Calculated band gap and ionisation energy for films that contain magnesium

We use VASP with HSE06 to calculate the band gap and ionisation energy of 12 films that contain magnesium. The table shows the results. The calculations use crystal structures that we relax beforehand with PBE.

| crystal | crystal structure | film | band gap (eV) | ionisation energy (eV) |
|---|---|---|---|---|
| CaMgAl4Si4(11-20) | – | 8 Å, Mg at the surface | 0.53 | 4.5 |
| MgZnO2(11-20) | R-3m | 4.6 Å | 1.62 | 5.3 |
| MgGeN2(11-20) | P3m1 | 9.7 Å | 1.90 | 5.7 |
| MgCd2O3(11-20) | P3m1 | 8.7 Å | 2.14 | 6.4 |
| Mg2TeS(10-10) | – | 7 Å, S at the surface | 2.20 | 5.9 |
| MgSiP2(010) | Pna2_1 | 12.1 Å | 2.43 | 6.1 |
| MgCd2Te3(11-20) | P3m1 | 7.0 Å | 2.51 | 5.9 |
| MgZnTe2(100) | Pmn2_1 | 8.9 Å | 3.11 | 6.2 |
| Mg3ZnO4(110) | P4/mmm | 4.3 Å | 3.75 | 6.0 |
| MgSiN2(010) | Pna2_1 | 6.5 Å | 3.86 | 6.3 |
| Mg2SeS(11-20) | P3m1 | 8.3 Å | 3.95 | 7.0 |
| MgO(001) | rock salt | 17.0 Å | 4.98 | 6.4 |

- As a rule, the table shows a higher ionisation energy for crystals whose band gap is larger.
- The trend breaks for Mg3ZnO4(110) and MgCd2O3(11-20). Although the band gap of Mg3ZnO4(110) is larger (3.75 eV, compared with 2.14 eV for MgCd2O3(11-20)), the ionisation energy of Mg3ZnO4(110) is lower (6.0 eV, compared with 6.4 eV).
- At 7.0 eV, the ionisation energy of Mg2SeS(11-20) is the highest ionisation energy in the table. The lowest ionisation energy belongs to CaMgAl4Si4(11-20), with 4.5 eV.